Here are the density of states near the Fermi level and density of 12 crystals of two elements. None of these values is taken from experiment: each comes from my own PBEsol calculation in Quantum ESPRESSO 7.5.

```
crystal           DOS within 0.2 eV of the Fermi level (states/eV per atom)  density (g/cm³)
VN (WC type)                                                           0.15              6.5
Al3Cu4 (I4/mmm)                                                        0.19              6.2
Al2Pt (I4/mmm)                                                         0.24              9.3
GaAg (Cmmm)                                                            0.27              8.8
Cu6Au (R-3m)                                                           0.30             11.1
CuAg2 (I4/mcm)                                                         0.32             10.1
RuSi (NiAs type)                                                       0.53              7.7
Re3Mo (Pmm2)                                                           1.04             18.4
Zr3Pt (P6_3/mmc)                                                       1.08              9.9
YRh5 (P6/mmm)                                                          1.25             10.2
Nb3In (Pm-3n)                                                          1.55              9.0
VSe (rock salt)                                                        1.55              6.2
```

Nearly the same density does not mean the same density of states near the Fermi level here: CuAg2 has 10.1 g/cm³ and 0.32 states/eV per atom, YRh5 has 10.2 g/cm³ and 1.25 states/eV per atom. Sorting the crystals by density does not bring their density of states near the Fermi level into any recognisable order.